Table below has 9 crystals of space group C222. Columns: maximum zone-centre phonon frequency without LO shift, shear modulus and bulk modulus. All values calculated with PET-MAD-S 1.6 in UPET.

```
crystal    max. phonon at Γ, no LO shift (cm⁻¹)  shear modulus (GPa)  bulk modulus (GPa)
In8CuAg3                                    182                14.05                  59
ZnGa8Pt                                     233                15.71                  71
NbW2Ge6                                     263               115.92                 159
W2MoSi6                                     425               148.38                 201
Nb2WGe6                                     263               114.60                 145
Ti2NbVSi8                                   434               128.20                 148
CuAgSn8                                     149                 9.67                  52
Ta2WGe6                                     249               111.82                 151
HfTi2VSi8                                   422               113.74                 136
```

Trend: higher bulk modulus, higher shear modulus. It holds for most rows, not all. Not all pairs follow. For Ta2WGe6, bulk modulus is 151 GPa and shear modulus is 111.82 GPa. For Nb2WGe6, bulk modulus is 145 GPa and shear modulus is 114.60 GPa. So the higher bulk modulus comes with the lower shear modulus here.